### Computed maximum zone-centre phonon frequency without LO shift and mean nearest-neighbour distance across crystals that contain oxygen

The calculations used r2SCAN+D3(BJ)-ATM in the unnamed code and cover 9 crystals that contain oxygen. For each, the table gives the maximum zone-centre phonon frequency without LO shift and mean nearest-neighbour distance.

<table>
<tr><th>crystal</th><th>structure</th><th>max. phonon at Γ, no LO shift (cm⁻¹)</th><th>mean nearest-neighbour distance (Å)</th></tr>
<tr><td>ThO2</td><td>fluorite</td><td>454</td><td>2.42</td></tr>
<tr><td>KNbO3</td><td>P4mm</td><td>610</td><td>2.09</td></tr>
<tr><td>HfO2</td><td>P2_1/c</td><td>774</td><td>2.07</td></tr>
<tr><td>ZrHfO4</td><td>I-4m2</td><td>641</td><td>2.06</td></tr>
<tr><td>BaTiO3</td><td>R3m</td><td>536</td><td>2.06</td></tr>
<tr><td>AlGaAu2O4</td><td>R-3m</td><td>741</td><td>1.99</td></tr>
<tr><td>AlGaO3</td><td>C2/m</td><td>812</td><td>1.80</td></tr>
<tr><td>MgSiO3</td><td>C2/m</td><td>1055</td><td>1.69</td></tr>
<tr><td>SnSiO4</td><td>F-43m</td><td>1113</td><td>1.66</td></tr>
</table>

Of all crystals listed, ThO2 has the largest mean nearest-neighbour distance (2.42 Å), while SnSiO4 has the smallest mean nearest-neighbour distance (1.66 Å). A higher maximum zone-centre phonon frequency without LO shift generally goes with a smaller mean nearest-neighbour distance, although not in every case. A departure from this pattern appears for HfO2 and ZrHfO4. The maximum zone-centre phonon frequency without LO shift is higher for HfO2 (774 cm⁻¹) than for ZrHfO4 (641 cm⁻¹), yet the mean nearest-neighbour distance is larger for HfO2 (2.07 Å) than for ZrHfO4 (2.06 Å).